### Calculated gap between filled and empty levels, outward shift of the neighbours and defect formation energy of point defects in crystals that contain tin

Calculated values of gap between filled and empty levels, outward shift of the neighbours and defect formation energy for 9 point defects in crystals that contain tin are collected in the table. All calculations used PBE and were run in VASP.

| crystal | crystal structure | defect | gap between filled and empty levels (eV) | mean outward shift of neighbours (Å) | defect formation energy (eV) |
|---|---|---|---|---|---|
| HfGeSn2O8 | Imm2 | O vacancy (site 2 of 4), cell of 35 atoms | 1.3 | −0.040 | 4.03 |
| Mg4SnPbO8 | F-43m | O vacancy (next to 3 Mg and 1 Pb), cell of 27 atoms | 0.9 | 0.069 | 1.82 |
| GeSn3O8 | Immm | O vacancy (site 1 of 3), cell of 23 atoms | 0.9 | −0.016 | 3.73 |
| Sn2TeS3 | Ima2 | S vacancy (site 1 of 2), cell of 23 atoms | 0.2 | 0.154 | 0.92 |
| SnBiSbTe4 | – | Te vacancy (next to 3 Bi and 3 Sn), sheet, cell of 27 atoms | 0.1 | −0.121 | 1.83 |
| Si3Ge2SnN8 | Pm | Si vacancy (site 1 of 3), cell of 27 atoms | 0.1 | −0.373 | 6.83 |
| ZnSnN2 | R3m | N vacancy (next to 3 Sn and 1 Zn), cell of 27 atoms | 0.0 | −0.021 | 1.25 |
| SiGeSn | P3m1 | Ge vacancy (next to 1 Ge and 3 Sn), cell of 35 atoms | 0.0 | −0.407 | 1.08 |
| HfSn3O8 | Pmmm | Sn vacancy (site 1 of 3), cell of 23 atoms | 0.0 | 0.125 | 11.70 |

Knowing the gap between filled and empty levels of a crystal in this set says little about its defect formation energy. Among these crystals, the defect formation energy is highest for the Sn vacancy in HfSn3O8 (11.70 eV) and lowest for the S vacancy in Sn2TeS3 (0.92 eV).

Each defect is neutral, and its energy counts atoms as exchanged with the pure elements.